### Calculated elastic constant C11, transverse speed of sound, c-axis thermal expansion coefficient at 300 K and density of crystals that contain lutetium

The following table contains calculated elastic constant C11, transverse speed of sound, c-axis thermal expansion coefficient at 300 K and density for 6 crystals that contain lutetium. The calculations used PBEsol as implemented in VASP 6.6.1.

```
crystal  structure  C11 (GPa)  transverse speed of sound (km/s)  c-axis thermal expansion coefficient at 300 K (×10⁻⁶/K)  density (g/cm³)
LuTlS2        R-3m       96.5                             2.024                                                       27              7.7
LuTlSe2       R-3m       82.6                             1.824                                                       25              8.3
RbLuSe2       R-3m       77.8                             2.053                                                       20              6.1
KLuS2         R-3m      101.0                             2.592                                                       20              4.8
LuCuS2        P3m1      155.5                             2.409                                                       12              6.7
LuAu2       I4/mmm      155.4                             1.744                                                       12             16.3
```

The table shows a tendency for the c-axis thermal expansion coefficient at 300 K and the elastic constant C11 to vary in opposite directions. LuTlS2 departs from this tendency: its c-axis thermal expansion coefficient at 300 K is larger than that of RbLuSe2 (27 ×10⁻⁶/K against 20 ×10⁻⁶/K), yet its elastic constant C11 is higher (96.5 GPa against 77.8 GPa).